Below are the electron affinity and minimum direct gap of 8 films with (11-20) faces. The values come from PBE+D3(BJ) calculations done in VASP 6.6.1, not from measurement. All structures were first relaxed with PBEsol and then used as they were.

\begin{tabular}{lrrrr}
\hline
crystal & crystal structure & film & electron affinity (eV) & minimum direct gap (eV) \\
\hline
LaAgO2(11-20) & R-3m & 3.8 Å & 1.845 & 2.963 \\
Zn3BeSeS3(11-20) & P3m1 & 7.5 Å & 3.187 & 2.763 \\
Zn3SeS2(11-20) & P3m1 & 3.9 Å & 3.203 & 2.731 \\
Mg2BrCl3(11-20) & P-6m2 & 6.5 Å & 3.574 & 3.084 \\
GaP(11-20) & wurtzite & 7.7 Å & 3.802 & 1.893 \\
Zn3Cd2S5(11-20) & R3m & 7.8 Å & 3.870 & 2.248 \\
SnGeSiC(11-20) & P3m1 & 7.4 Å & 4.245 & 0.288 \\
Zn3Hg2SeS4(11-20) & R3m & 7.9 Å & 4.263 & 1.645 \\
\hline
\end{tabular}

- As a rule, the electron affinity tends to be smaller where the minimum direct gap is larger.
- Compare Mg2BrCl3(11-20) and Zn3BeSeS3(11-20): Mg2BrCl3(11-20) has a larger minimum direct gap, 3.084 eV against 2.763 eV, and still its electron affinity of 3.574 eV is larger than the 3.187 eV of Zn3BeSeS3(11-20).
- The electron affinity ranges from 1.845 eV for LaAgO2(11-20) to 4.263 eV for Zn3Hg2SeS4(11-20).